Below are 11 crystals that contain germanium. Their minimum direct gaps were computed at the TPSS level with VASP 6.6.1. The crystal structures were relaxed beforehand with rev-vdW-DF2. The mean atomic mass is not a calculated result. It follows directly from the chemical formula.

| crystal | structure | minimum direct gap (eV) | mean atomic mass (u) |
|---|---|---|---|
| GeBiSb3Te7 | P3m1 | 0.229 | 128.3 |
| YGeSb3Te7 | P3m1 | 0.470 | 118.3 |
| GeSnSeS | Pmc2_1 | 0.866 | 75.6 |
| Ge2BiSb3S8 | R3m | 0.213 | 69.7 |
| GeSn3O4 | I4mm | 1.751 | 61.6 |
| MgHf2GeO6 | R3 | 2.992 | 55.0 |
| GeS | wurtzite | 1.435 | 52.3 |
| GeS | Cmcm | 1.030 | 52.3 |
| MgGeSn2O6 | R3 | 2.155 | 43.0 |
| MgTi2GeO6 | R3 | 2.020 | 28.9 |
| MgSi2GeO6 | R3 | 3.658 | 24.9 |

Of all the crystals, MgSi2GeO6 has the largest minimum direct gap, with 3.658 eV. At the other end stands Ge2BiSb3S8, with 0.213 eV. Next we compare the minimum direct gap with the mean atomic mass. Crystals with a larger minimum direct gap mostly have a lower mean atomic mass. An exception to the trend: YGeSb3Te7 has a larger minimum direct gap than Ge2BiSb3S8 (0.470 eV against 0.213 eV), but a higher mean atomic mass (118.3 u against 69.7 u). Of the crystals in the table, 4 contain magnesium. Their average minimum direct gap is 2.706 eV. For the remaining crystals the average is 0.856 eV.